**Formation energy and mean nearest-neighbour distance of crystals that contain oxygen**

Listed: formation energy and mean nearest-neighbour distance of 16 crystals that contain oxygen, computed with SevenNet-0+D3(BJ) in SevenNet.

| crystal | formation energy (eV/atom) | mean nearest-neighbour distance (Å) |
|---|---|---|
| LaOF (half-Heusler) | -3.88 | 2.48 |
| BaSrZr2O6 (P4/mmm) | -3.33 | 2.27 |
| LiLuO2 (I4_1/amd) | -3.16 | 2.18 |
| Sr2ScTaO6 (P4/mmm) | -3.27 | 2.14 |
| SrHf2SnO6 (Amm2) | -3.06 | 2.12 |
| SrCaTi2O6 (P4/mmm) | -3.24 | 2.10 |
| GaIn3O6 (R-3) | -1.72 | 2.07 |
| Na2TaNbO6 (Pmm2) | -2.58 | 2.06 |
| HfAl2PbO6 (P4/mmm) | -2.62 | 1.98 |
| YAlO3 (R-3c) | -3.43 | 1.97 |
| Zr2SiSnO8 (Cmm2) | -2.73 | 1.93 |
| ZrTi3O8 (Cm) | -3.14 | 1.93 |
| SnSiO4 (Cmmm) | -2.16 | 1.85 |
| Si3GeO8 (Cmmm) | -2.50 | 1.79 |
| Mg2Zn2SiGeO8 (Cm) | -2.09 | 1.78 |
| SiCO4 (P6_3mc) | -1.74 | 1.41 |

The formation energy ranges from -3.88 eV/atom for LaOF to -1.72 eV/atom for GaIn3O6. A tendency is seen: as the formation energy rises, the mean nearest-neighbour distance mostly falls. Compare SrHf2SnO6 (formation energy -3.06 eV/atom, mean nearest-neighbour distance 2.12 Å) with YAlO3 (formation energy -3.43 eV/atom, mean nearest-neighbour distance 1.97 Å). SrHf2SnO6 has the higher formation energy, yet the larger mean nearest-neighbour distance. The tendency is also broken by GaIn3O6 and Zr2SiSnO8. The formation energy of GaIn3O6 is higher than that of Zr2SiSnO8 (-1.72 eV/atom compared with -2.73 eV/atom), yet GaIn3O6 shows a larger mean nearest-neighbour distance (2.07 Å compared with 1.93 Å). The mean formation energy is -2.24 eV/atom for the 5 crystals that contain silicon and -3.04 eV/atom for all others.

Whether each of these crystals can be made is not shown by such calculations, and some are known only on paper.